I calculated the bulk modulus and density of 6 crystals that contain arsenic with SevenNet-0, using SevenNet 0.13.0, and the values are collected in the table below.

\begin{tabular}{lrrr}
\hline
crystal & structure & bulk modulus (GPa) & density (g/cm³) \\
\hline
Be2SiGeAs2P2 & P1 & 68.74 & 3.73 \\
MgCdSi2As4 & I-4 & 59.33 & 4.16 \\
MgSnAs2 & R3m & 39.49 & 4.20 \\
Al3GaSb2As2 & Pm & 52.52 & 4.26 \\
NaMnFeAs2 & Cmme & 44.02 & 5.18 \\
Ta3AsP2 & Imm2 & 178.02 & 11.33 \\
\hline
\end{tabular}

I looked for a trend between density and bulk modulus, but the values look scattered. The bulk modulus ranges from 39.49 GPa for MgSnAs2 up to 178.02 GPa for Ta3AsP2.